**Point defects in crystals that contain tin, defect formation energy and outward shift of the neighbours**

For 13 point defects in crystals that contain tin, the table gives the defect formation energy and outward shift of the neighbours as calculated with MACE-MPA-0 in MACE 0.3.16.

| crystal | crystal structure | defect | defect formation energy (eV) | mean outward shift of neighbours (Å) |
|---|---|---|---|---|
| Sr2HfSnO6 | I4/m | O vacancy (4-fold site), cell of 29 atoms | 4.897 | -0.040 |
| Si2Sn | P3m1 | Sn vacancy (site 2 of 2), cell of 23 atoms | 2.655 | -0.397 |
| SnSiO4 | Cmmm | Sn-on-Si antisite, +1.5% biaxial strain in the (010) plane, cell of 24 atoms | 2.707 | 0.189 |
| Zn4GeSnO8 | F-43m | Sn-on-Zn antisite, cell of 28 atoms | 1.356 | -0.016 |
| Si3Ge2SnN8 | Pm | N vacancy (site 6 of 8), cell of 27 atoms | 2.625 | 0.058 |
| GeSnSb4Te8 | P-1 | Sb vacancy (site 1 of 2), cell of 27 atoms | 0.388 | -0.053 |
| Si3Ge5Sn2 | R3m | Si vacancy (site 1 of 3), cell of 29 atoms | 0.142 | -0.538 |
| Ir3SnO8 | P2/m | Sn-on-Ir antisite (site 2 of 2), cell of 24 atoms | -2.277 | 0.063 |
| SiGe4SnN8 | I-4 | N vacancy (next to 2 Ge and 1 Si), cell of 27 atoms | 2.083 | 0.076 |
| HfSiGeSnO8 | I-4m2 | O vacancy (2-fold site), cell of 23 atoms | 5.241 | -0.192 |
| Ca3SnO | Pm-3m | Sn vacancy, cell of 34 atoms | 3.916 | 0.050 |
| Si4GeSnC4 | R3m | Ge-on-C antisite (site 3 of 4), cell of 30 atoms | 3.024 | 0.453 |
| SiGe2Sn | Pm | Sn vacancy (site 1 of 3), cell of 23 atoms | 1.364 | -0.427 |

The outward shift of the neighbours ranges from -0.538 Å for the Si vacancy in Si3Ge5Sn2 to 0.453 Å for the Ge-on-C antisite in Si4GeSnC4. The defect formation energy does not follow the outward shift of the neighbours in any evident way in this table.

The defects considered carry no charge, and the reference for exchanged atoms is the pure elements.